These 11 films with (110) faces are listed with their work function and density of states near the Fermi level, which we calculated with PBE in GPAW. We used structures already relaxed with PBEsol and did not relax them again.

```
crystal       crystal structure                     film  work function (eV)  DOS within 0.2 eV of the Fermi level (states/eV per atom)
MoB4(110)                  Immm                    7.6 Å                5.01                                                       0.26
Ag2Au7(110)                   –  13 Å, Ag at the surface                4.23                                                       0.27
TiVC2(110)               P4/mmm                   12.6 Å                4.10                                                       0.36
LiMg2Pt(110)            Heusler                    9.0 Å                3.84                                                       0.43
ZrC(110)                      –   8 Å, Zr at the surface                3.48                                                       0.46
NiRuSi2(110)             P4/mmm                    8.2 Å                4.70                                                       0.55
ZnGaNi2(110)             P4/mmm                   10.1 Å                4.73                                                       0.56
NbWC2(110)               P4/mmm                    6.6 Å                4.03                                                       0.58
HfOs(110)             CsCl type                   11.4 Å                4.51                                                       0.61
FeCo3(110)                 Pmmm                    4.0 Å                3.48                                                       1.01
Rh(110)                     fcc                    8.0 Å                4.47                                                       1.62
```

For the 3 crystals that contain carbon, the mean work function comes to 3.87 eV. The others average 4.37 eV. Knowing the density of states near the Fermi level here tells you little about the work function.